Here we turn to 10 films with (001) faces. Their work function, maximum atomic spin moment and density of states near the Fermi level, as calculated with PBE in VASP 6.6.1, are listed in the table that follows. The crystal structures used here had been relaxed beforehand with PBEsol.

| crystal | crystal structure | film | work function (eV) | max. spin moment of an atom (μB) | DOS within 0.2 eV of the Fermi level (states/eV per atom) |
|---|---|---|---|---|---|
| Fe(001) | bcc | 12.9 Å | 3.937 | 2.89 | 1.163 |
| MgMnS2(001) | – | 10 Å, Mn at the surface | 4.091 | 4.30 | 0.108 |
| MnAlGe(001) | P4/nmm | 11.7 Å | 4.576 | 2.04 | 0.472 |
| Co(001) | – | 14 Å, Co at the surface | 4.630 | 1.81 | 1.133 |
| FeB(001) | Pnma | 5.9 Å | 4.695 | 1.96 | 0.607 |
| Ta2Fe7(001) | – | 13 Å, Ta at the surface | 4.843 | 2.34 | 1.030 |
| FeCo(001) | Imma | 15.9 Å | 4.876 | 2.81 | 0.767 |
| CoCu(001) | P2/m | 22.3 Å | 4.884 | 1.67 | 0.938 |
| CoPt(001) | – | 9 Å, Pt at the surface | 5.265 | 1.96 | 1.255 |
| CoNi2CuPt(001) | – | 12 Å, Pt at the surface | 5.385 | 1.66 | 1.340 |

On the whole, crystals with a larger work function tend to have a smaller maximum atomic spin moment, although the trend is not without exceptions. FeCo(001) is one case that doesn't fit. Its work function of 4.876 eV is larger than the 4.630 eV of Co(001). Its maximum atomic spin moment of 2.81 μB is larger than the 1.81 μB of Co(001).